Below are the effective electron mass and effective hole mass of 15 single layers. Each value was computed with GLLB-SC in GPAW. Structural relaxation preceded the calculations and was done with PBEsol.

| crystal | electron mass (mₑ) | hole mass (mₑ) |
|---|---|---|
| GaSbSe2S | 0.371 | 0.46 |
| Bi4Te3S3 | 0.169 | 0.29 |
| HgSbSeS2 | 0.404 | 0.57 |
| HgSbS3 | 0.480 | 1.03 |
| Ga3Sb3Te2Se6S | 0.315 | 0.39 |
| HgSbSe2S | 0.268 | 0.32 |
| W2MoTe6 | 0.418 | 0.49 |
| GeSb2Te3Se | 0.119 | 0.27 |
| HgSbSe3 | 0.184 | 0.41 |
| GeTe | 0.093 | 0.24 |
| ZrHfS4 | 0.454 | 0.30 |
| AlCuTe2 | 0.203 | 0.37 |
| Ga3Sb3TeSe6S2 | 0.353 | 0.40 |
| MoS3 | 1.018 | 1.36 |
| ScSbTeSe2 | 0.180 | 0.45 |

Crystals with a larger effective electron mass tend to have a larger effective hole mass. ZrHfS4 and ScSbTeSe2 run against this tendency. Although the effective electron mass of ZrHfS4 is larger, 0.454 mₑ as against 0.180 mₑ, its effective hole mass (0.30 mₑ) is smaller than that of ScSbTeSe2 (0.45 mₑ).

The mean effective hole mass is 0.36 mₑ for the 8 crystals that contain tellurium and 0.64 mₑ for all others. MoS3 has the largest effective hole mass in the table (1.36 mₑ). The smallest effective hole mass is found for GeTe (0.24 mₑ).